## Effective electron masses in crystals of three elements, computed values

Calculated values only: effective electron masses of 6 crystals of three elements, obtained with GPAW at the LDA level. The crystal structures were relaxed beforehand with PBEsol. The column for mean atomic mass is taken from the formula of each crystal.

```
crystal  structure  mean atomic mass (u)  electron mass (mₑ)
GaAlN2        P3m1                 31.18               0.243
ScGaN2        P3m1                 35.67               0.270
SnTeO4        Cmmm                 51.72               0.444
ZrSiC2      P6_3mc                 35.83               0.458
FePCl       Pmn2_1                 40.76               0.670
HfSi5N8        I-4                 30.78               0.847
```

At 0.847 mₑ, the effective electron mass of HfSi5N8 is the largest in the set, while GaAlN2 sits at the bottom with 0.243 mₑ. For these entries, effective electron mass and mean atomic mass appear unrelated.